For 10 crystals of space group P-6m2 that contain selenium we computed the density and lattice parameter a at the rev-vdW-DF2 level in Quantum ESPRESSO. The results are given in the following table. We list the mean atomic mass for reference. It is taken from the formula rather than computed.

| crystal | density (g/cm³) | a (Å) | mean atomic mass (u) |
|---|---|---|---|
| MoTeSe | 7.291 | 3.422 | 101 |
| ZrTeSe | 5.925 | 3.785 | 99 |
| InSe | 5.381 | 4.056 | 97 |
| TiReMo2Se8 | 7.008 | 3.360 | 88 |
| NbMo3Se8 | 6.731 | 3.336 | 84 |
| TiMoSe4 | 5.976 | 3.382 | 77 |
| GaSe | 4.965 | 3.789 | 74 |
| MoSnSe2S2 | 5.636 | 3.462 | 73 |
| Zr2SeS3 | 4.287 | 3.589 | 60 |
| AlSe | 3.490 | 3.766 | 53 |

Broadly speaking, the crystals whose lattice parameter a is larger are the ones whose density is lower. One exception is InSe compared with AlSe: InSe has the larger lattice parameter a of the two (4.056 Å against 3.766 Å), yet its density is higher (5.381 g/cm³ against 3.490 g/cm³). For ZrTeSe the lattice parameter a is 3.785 Å and for AlSe it is 3.766 Å, which is nearly the same. The densities differ clearly, though, at 5.925 g/cm³ and 3.490 g/cm³.